Computed band gaps for crystals that contain selenium

This table gives calculated band gaps for 12 crystals that contain selenium. The calculations used rSCAN and were run in GPAW. All structures had been relaxed with r2SCAN before these calculations. The mean atomic mass is not a calculated result. It follows from the formula. These calculations do not show whether all of these crystals can be made. Some of them exist only on paper.

| crystal | mean atomic mass (u) | band gap (eV) |
|---|---|---|
| TlCuSeS (Pmm2) | 95 | 0.00 |
| NbCu3Se2S2 (Cmm2) | 63 | 1.61 |
| Mn2TeSe (P4/mmm) | 79 | 0.70 |
| Ag2Se (P2_1/c) | 98 | 0.00 |
| ZnCu2GeTe2Se2 (P1) | 85 | 0.22 |
| Na2Se (antifluorite) | 42 | 2.60 |
| LiGaSe2 (Pna2_1) | 59 | 2.70 |
| HgSe (P3_221) | 140 | 1.26 |
| Ge3Te2Se (P-3m1) | 92 | 0.24 |
| Zn2SeS (P-4m2) | 60 | 2.15 |
| GaCuSeS (Pmm2) | 61 | 0.52 |
| SiSe2 (P6_222) | 62 | 1.23 |

Crystals with a larger band gap tend to have a lower mean atomic mass. Compare HgSe and ZnCu2GeTe2Se2. The band gap is 1.26 eV for HgSe and 0.22 eV for ZnCu2GeTe2Se2, so HgSe has the larger band gap. Still, its mean atomic mass of 140 u is higher than the 85 u of ZnCu2GeTe2Se2.